Here we look at 10 crystals with the bcc structure. For each one, the elastic constant C44 and lattice parameter a were computed with r2SCAN, using VASP, and the results are collected in the table.

```
crystal  C44 (GPa)  a (Å)
Co          156.27   2.80
Cu          112.70   2.84
Sb           28.13   3.77
Sc           25.99   3.69
Mg           35.96   3.55
As           27.54   3.34
Ni          172.67   2.77
Ba            9.34   5.06
Tl            9.31   3.91
Zr           35.12   3.58
```

Sort the rows by elastic constant C44 and the lattice parameter a mostly drops as you go, so a higher elastic constant C44 usually means a smaller lattice parameter a. The trend breaks for Zr and As: Zr has a higher elastic constant C44 (35.12 GPa, against 27.54 GPa for As), but the lattice parameter a of Zr is larger, at 3.58 Å against 3.34 Å.

Even with nearly equal elastic constant C44, at 9.34 GPa for Ba and 9.31 GPa for Tl, the two crystals differ clearly in lattice parameter a, which is 5.06 Å and 3.91 Å. Scanning the elastic constant C44 column, you will find the largest value for Ni, at 172.67 GPa, and the smallest for Tl, at 9.31 GPa.